Calculated Poisson's ratio, mean nearest-neighbour distance, transverse speed of sound and longitudinal speed of sound for crystals that contain tantalum

For 16 crystals that contain tantalum the table gives Poisson's ratio, mean nearest-neighbour distance, transverse speed of sound and longitudinal speed of sound, each value calculated at the LDA level with the unnamed code.

```
crystal              Poisson's ratio  mean nearest-neighbour distance (Å)  transverse speed of sound (km/s)  longitudinal speed of sound (km/s)
Ta2VN3 (R32)                   0.222                               2.1398                              4.46                                7.47
Rb2TaNbO6 (P4/mmm)             0.236                               2.1601                              4.36                                7.41
NaLiTaNbO6 (R3)                0.245                               1.9582                              3.53                                6.08
TaN (NiAs type)                0.246                               2.2063                              3.82                                6.59
TaN (P-62m)                    0.255                               2.0635                              3.71                                6.47
Na2Li2TaNb3O12 (R3)            0.256                               1.9509                              3.62                                6.32
HfTiTaN3 (P-3m1)               0.267                               2.1531                              3.83                                6.79
Na2TaNbO6 (P4/mmm)             0.270                               2.1170                              4.48                                7.98
Rb3TaO8 (I-42m)                0.316                               1.8271                              1.89                                3.64
LiTa2AgO6 (R32)                0.326                               2.0044                              2.86                                5.63
CsRb2TaO8 (I-42m)              0.330                               1.8446                              1.75                                3.48
Cs3TaO8 (I-42m)                0.341                               1.8625                              1.59                                3.22
LaScTa2O8 (C2)                 0.349                               1.9573                              2.65                                5.50
Cs2RbTaO8 (I-42m)              0.354                               1.8484                              1.54                                3.23
NaTaNbCuO6 (R3)                0.363                               1.9653                              2.94                                6.35
TaN (wurtzite)                 0.383                               1.9559                              2.33                                5.35
```

The longitudinal speed of sound and the mean nearest-neighbour distance go the same way on the whole, in that the higher the one, the larger the other, as a rule rather than without fail. The tendency does not hold for every pair. Na2TaNbO6 has the higher longitudinal speed of sound (7.98 km/s against 6.59 km/s for TaN (NiAs type)), yet its mean nearest-neighbour distance of 2.1170 Å is smaller than that of TaN (NiAs type), at 2.2063 Å. TaN (NiAs type) comes out with the largest mean nearest-neighbour distance in the table, 2.2063 Å, while Rb3TaO8 has the smallest, 1.8271 Å.